Survey of density, formation energy and mean nearest-neighbour distance across crystals of space group P-6m2

For 10 crystals of space group P-6m2, the density, formation energy and mean nearest-neighbour distance were calculated with r2SCAN using VASP, and the results are collected in the table below. Mean atomic masses are included for reference. They are fixed by the composition and do not come from the calculations.

```
crystal,density (g/cm³),mean atomic mass (u),formation energy (eV/atom),mean nearest-neighbour distance (Å)
IrRu3,15.020,124,-0.030,2.6392
K3Au3Bi2,7.771,141,-0.087,3.0378
BeGa2P2S,3.520,40,-0.098,2.2535
Pd4SiGe,10.001,88,-0.423,2.5539
La2Y2Si3,4.043,77,-0.468,2.7893
LiCo6P4,6.698,44,-0.580,2.2343
LuTaS2,8.320,105,-1.126,2.5362
HfTi7S8,5.266,48,-1.661,2.4847
SrAgCO3F,4.311,39,-2.018,1.8002
Al2InCuO4,5.682,37,-2.383,1.9410
```

Taken as a whole, the table suggests that a larger mean nearest-neighbour distance usually accompanies a higher formation energy. One departure from the trend involves BeGa2P2S and La2Y2Si3. The formation energy is -0.098 eV/atom for BeGa2P2S and -0.468 eV/atom for La2Y2Si3, whereas the mean nearest-neighbour distance is 2.2535 Å and 2.7893 Å respectively, so the mean nearest-neighbour distance of BeGa2P2S is smaller despite its higher formation energy. Of the crystals listed, IrRu3 has the highest formation energy, at -0.030 eV/atom, and Al2InCuO4 the lowest formation energy, at -2.383 eV/atom.